### Density of states near the Fermi level, change in volume per atom, substitution energy and distance to the site's neighbours of bismuth-doped crystals

The table below lists the density of states near the Fermi level, change in volume per atom, substitution energy and distance to the site's neighbours of 14 bismuth-doped crystals, all calculated with PBE in Quantum ESPRESSO.

| crystal | crystal structure | defect | DOS within 0.4 eV of the Fermi level (states/eV per atom) | change in volume (%) | substitution energy (eV) | mean distance to neighbours (Å) |
|---|---|---|---|---|---|---|
| HfTi2NbN4 | P3m1 | Bi-doped, cell of 32 atoms | 0.409 | 4.2 | 8.11 | 2.367 |
| ZrTi2N3 | Immm | Bi-doped, cell of 30 atoms | 0.400 | 4.6 | 7.72 | 2.365 |
| ZrHfTi2N4 | I-4m2 | Bi-doped, cell of 32 atoms | 0.398 | 4.2 | 7.58 | 2.367 |
| ZrHfTiN3 | P3m1 | Bi-doped, cell of 24 atoms | 0.354 | 3.5 | 7.43 | 2.415 |
| TiMoN2 | P-6 | Bi-doped, cell of 36 atoms | 0.218 | 4.0 | 5.37 | 2.364 |
| PtIrSi2 | Pmn2_1 | Bi-doped, cell of 32 atoms | 0.189 | 3.2 | 3.03 | 2.785 |
| Ti3Sb | Pm-3n | Bi-doped, cell of 32 atoms | 1.512 | 0.7 | 1.00 | 2.980 |
| MgCu2Sn | P6_3/mmc | Bi-doped, cell of 24 atoms | 0.301 | 2.2 | 0.66 | 3.078 |
| SnP | P-3m1 | Bi-doped, cell of 36 atoms | 0.245 | 0.8 | 0.56 | 2.763 |
| In2Pt | antifluorite | Bi-doped, cell of 24 atoms | 0.426 | 1.5 | 0.47 | 2.863 |
| MgAgSb | P4/nmm | Bi-doped, cell of 24 atoms | 0.319 | 0.8 | 0.16 | 3.115 |
| Sn5C3 | P-43m | Bi-doped, cell of 32 atoms | 0.256 | 0.6 | 0.12 | 2.745 |
| La3Sn | Cu3Au type | Bi-doped, cell of 32 atoms | 1.201 | 0.3 | −0.12 | 3.600 |
| Ir3WO8 | Immm | Bi-doped, cell of 24 atoms | 0.416 | 4.7 | −0.46 | 2.239 |

On the whole, the change in volume per atom is smaller where the distance to the site's neighbours is larger, although the trend is not strict. Among the departures from this tendency is Bi-doped MgCu2Sn. Its distance to the site's neighbours of 3.078 Å exceeds the 2.745 Å of Bi-doped Sn5C3, whereas its change in volume per atom (2.2 %) is larger than the 0.6 % found for Bi-doped Sn5C3. The crystals Bi-doped PtIrSi2 and Bi-doped SnP have nearly the same distance to the site's neighbours, 2.785 Å and 2.763 Å, yet their changes in volume per atom differ clearly, at 3.2 % and 0.8 %. The 5 crystals that contain nitrogen have a mean distance to the site's neighbours of 2.376 Å, compared with 2.908 Å for the rest. At one end of the range stands Bi-doped La3Sn, with a distance to the site's neighbours of 3.600 Å, and at the other Bi-doped Ir3WO8, with 2.239 Å. All defects are taken to be neutral, with energies given for exchange of atoms with the pure elements.